**Crystals that contain silicon and their calculated band gaps**

For 7 crystals that contain silicon, the table gives the band gaps. These are calculated values, obtained with r2SCAN in VASP. The atomic positions and cell shapes come from an earlier relaxation with PBE. Note the difference in origin: the mean atomic mass follows from the formula, while the other values were calculated.

| crystal | band gap (eV) | mean atomic mass (u) |
|---|---|---|
| Si3N4 (I-43d) | 4.655 | 20.04 |
| NiPtSiGe (Pmn2_1) | 0.000 | 88.62 |
| Ta5Si3 (P6_3/mcm) | 0.000 | 123.63 |
| Cd2SiO4 (I4/mmm) | 0.970 | 45.27 |
| Si5Ge3PbC3 (P3m1) | 0.000 | 50.13 |
| Zn2SiGeN4 (Pc) | 2.978 | 35.94 |
| K4Si9Sn3P12 (Pm) | 1.070 | 40.61 |

In most of the table, the band gap falls as the mean atomic mass rises, so that a higher mean atomic mass tends to come with a smaller band gap.